Computed distance to the site's neighbours and change in volume per atom for point defects in crystals that contain tellurium

Calculated values of distance to the site's neighbours and change in volume per atom for 11 point defects in crystals that contain tellurium are collected in the table. The calculations used PBE+D3(BJ) in VASP.

| crystal | crystal structure | defect | mean distance to neighbours (Å) | change in volume (%) |
|---|---|---|---|---|
| Te | P3_121 | 5.56% P | 2.5696 | -2.011 |
| BiSbTe2Se | R3m | 25% As | 2.9780 | -1.746 |
| CrSiTe3 | R-3 | Ga-doped, cell of 30 atoms | 2.5486 | -1.722 |
| BiSbTeSe2 | P2/m | 6.25% P | 2.6867 | -1.049 |
| Sc2TeSe2 | R3m | 12.5% P, −1% biaxial strain in the (0001) plane | 2.4850 | -0.837 |
| Sb4Te3Se3 | P-1 | S-doped, cell of 30 atoms | 2.9498 | -0.681 |
| Sb2Te3 | R-3m | Pb-doped, −1% biaxial strain in the (0001) plane, cell of 35 atoms | 3.1786 | -0.103 |
| Mo4Te3SeS4 | Cm | Nb-doped, cell of 24 atoms | 2.4950 | 0.226 |
| ZrHfTe2S2 | P3m1 | 25% I | 2.9381 | 0.252 |
| IrTe2 | C2/m | 25% Al, +0.75% biaxial strain in the (11-20) plane | 2.7595 | 1.592 |
| Mo4TeSe3S4 | P3m1 | In-doped, cell of 36 atoms | 2.8391 | 1.701 |

Pb-doped Sb2Te3 shows the largest distance to the site's neighbours here (3.1786 Å), Sc2TeSe2 with 12.5% P the smallest (2.4850 Å). Across the table, the distance to the site's neighbours and the change in volume per atom vary without a clear connection. A mean distance to the site's neighbours of 2.9483 Å belongs to the 4 crystals that contain antimony. For the remaining crystals it is 2.6621 Å.